**Computed elastic constant C11 and bulk modulus across crystals that contain copper**

The table below lists the elastic constant C11 and bulk modulus of 13 crystals that contain copper. All values were calculated with PET-MAD-S 1.6 in UPET 0.3.1.

\begin{tabular}{lrrr}
\hline
crystal & structure & C11 (GPa) & bulk modulus (GPa) \\
\hline
Zr2CuAuSi4 & P-4m2 & 212.8 & 122 \\
TiAlCuW & F-43m & 169.5 & 154 \\
Rb5CuSe3 & P-62m & 28.9 & 13 \\
Cu6TeSeS4 & P3m1 & 105.8 & 84 \\
LiCuIBr & R3m & 46.0 & 29 \\
Nb4Cu3 & P6/mmm & 261.4 & 170 \\
CuHg & CsCl type & 110.3 & 101 \\
Hf2CuAuSi4 & P-4m2 & 222.7 & 129 \\
Cu3AsS3 & R3c & 85.0 & 46 \\
LiAl2Cu & P-3m1 & 142.6 & 37 \\
Al4CuIr & I422 & 163.3 & 124 \\
LuCuPF & R3m & 216.1 & 106 \\
InCuSe2 & R3m & 95.7 & 55 \\
\hline
\end{tabular}

As a rule, where the bulk modulus is higher, the elastic constant C11 is higher too. The bulk modulus of TiAlCuW is higher than that of LuCuPF, 154 GPa compared with 106 GPa, and still its elastic constant C11 is lower: 169.5 GPa for TiAlCuW, 216.1 GPa for LuCuPF. The tendency is broken by Cu6TeSeS4 and LiAl2Cu as well. Here the higher bulk modulus belongs to Cu6TeSeS4, 84 GPa as opposed to 37 GPa, whereas the elastic constant C11 is lower for Cu6TeSeS4 (105.8 GPa) than for LiAl2Cu (142.6 GPa). Of all crystals in the table, Nb4Cu3 has the highest bulk modulus, at 170 GPa, and Rb5CuSe3 the lowest, at 13 GPa. The 3 crystals that contain selenium have a mean bulk modulus of 51 GPa, the others one of 102 GPa.

Whether each of these crystals can actually be made is not something these calculations answer. Some of them exist only on paper.